Crystals of space group P-42_1m, minimum optical phonon frequency, minimum direct gap, maximum zone-centre phonon frequency without LO shift and mean nearest-neighbour distance

The table lists minimum optical phonon frequency, minimum direct gap, maximum zone-centre phonon frequency without LO shift and mean nearest-neighbour distance for 13 crystals of space group P-42_1m, all calculated with PBEsol in VASP 6.6.1.

```
crystal	min. optical phonon at Γ (cm⁻¹)	minimum direct gap (eV)	max. phonon at Γ, no LO shift (cm⁻¹)	mean nearest-neighbour distance (Å)
HfSiO4	86.8	3.1	872.8	1.8345
HfSnO4	97.0	2.6	770.2	2.0663
HfGeO4	91.2	2.5	811.9	1.9335
MgTaNbO6	-45.8	2.5	870.2	1.9876
BeS3	99.0	2.0	469.6	2.1161
MgS3	69.1	1.8	443.6	2.1838
TiGeO4	61.6	1.4	799.6	1.9054
VAlO4	-299.4	1.1	850.6	1.8041
BaSe3	59.1	1.0	242.6	2.6303
GeSnO4	118.8	1.0	781.5	1.9271
VGaO4	-190.7	0.9	845.9	1.8128
YAgTe2	45.6	0.8	177.0	2.8875
MgTe3	30.1	0.6	235.4	2.8568
```

Of all entries, YAgTe2 shows the largest mean nearest-neighbour distance (2.8875 Å) and VAlO4 the smallest (1.8041 Å). The maximum zone-centre phonon frequency without LO shift broadly runs against the mean nearest-neighbour distance: a larger mean nearest-neighbour distance usually comes with a lower maximum zone-centre phonon frequency without LO shift.

Against the trend, MgTaNbO6 has a maximum zone-centre phonon frequency without LO shift of 870.2 cm⁻¹, higher than the 799.6 cm⁻¹ of TiGeO4, even though its mean nearest-neighbour distance of 1.9876 Å is larger than the 1.9054 Å of TiGeO4. In the series HfSiO4 1.8345 Å, HfGeO4 1.9335 Å, HfSnO4 2.0663 Å, where a single element is exchanged down its group, each step increases the mean nearest-neighbour distance. Negative values in the phonon table stand for imaginary frequencies. These show that the structure is not stable in this form.